# Crystals that contain cobalt: maximum atomic spin moment and density of states near the Fermi level

Calculations with PBE in VASP 6.6.1 were carried out for 11 crystals that contain cobalt. The table gives the resulting maximum atomic spin moment and density of states near the Fermi level.

```
crystal    structure  max. spin moment of an atom (μB)  DOS within 0.2 eV of the Fermi level (states/eV per atom)
Fe6CoPt       P4/mmm                             2.754                                                       0.60
Al4Co2WMo       Pmm2                             1.009                                                       0.79
Co3Rh3WMo      P-4m2                             0.642                                                       0.82
Fe2CoCu         P2/m                             2.538                                                       0.86
FeCo7           Cmm2                             2.551                                                       0.88
Fe2CoNiB2       Fmm2                             1.899                                                       0.93
CoCuPt          I4mm                             1.829                                                       0.94
CoCu        I4_1/amd                             1.630                                                       0.98
FeCo3Ni4        P2/m                             2.653                                                       1.13
CoIrRu          Imm2                             0.926                                                       1.15
Mn3Co3Pt2      P-4m2                             3.253                                                       1.47
```

The maximum atomic spin moment ranges from 0.642 μB for Co3Rh3WMo to 3.253 μB for Mn3Co3Pt2. The maximum atomic spin moment and the density of states near the Fermi level do not appear to be related in any clear way here. The 5 crystals that contain iron have a mean maximum atomic spin moment of 2.479 μB, the remaining ones a mean of 1.548 μB.